### Lattice parameter b and volume per atom of crystals of space group Immm that contain carbon, calculated values

The table below gives the lattice parameter b and volume per atom of 7 crystals of space group Immm that contain carbon, as calculated with LDA in VASP. The mean atomic mass is not a result of the calculations. It follows directly from the chemical formula.

| crystal | b (Å) | volume per atom (Å³) | mean atomic mass (u) |
|---|---|---|---|
| TaNb2CN2 | 4.38 | 10.536 | 67.80 |
| TaNb2C3 | 4.43 | 10.854 | 67.13 |
| Ti2TaC3 | 4.33 | 10.121 | 52.12 |
| HfTi2C3 | 4.39 | 10.527 | 51.71 |
| ZrTi2C3 | 4.42 | 10.710 | 37.17 |
| Ti2VC3 | 4.21 | 9.312 | 30.45 |
| Sc3CoC4 | 4.26 | 10.560 | 30.23 |

At the upper end of the range in lattice parameter b stands TaNb2C3, with 4.43 Å. At the lower end stands Ti2VC3, with 4.21 Å. As a rule, the lattice parameter b and the volume per atom rise together in this table, although individual crystals may depart from this. An exception is found in HfTi2C3 and Sc3CoC4. The lattice parameter b of HfTi2C3 is larger (4.39 Å against 4.26 Å), but its volume per atom, at 10.527 Å³, is smaller than that of Sc3CoC4, at 10.560 Å³.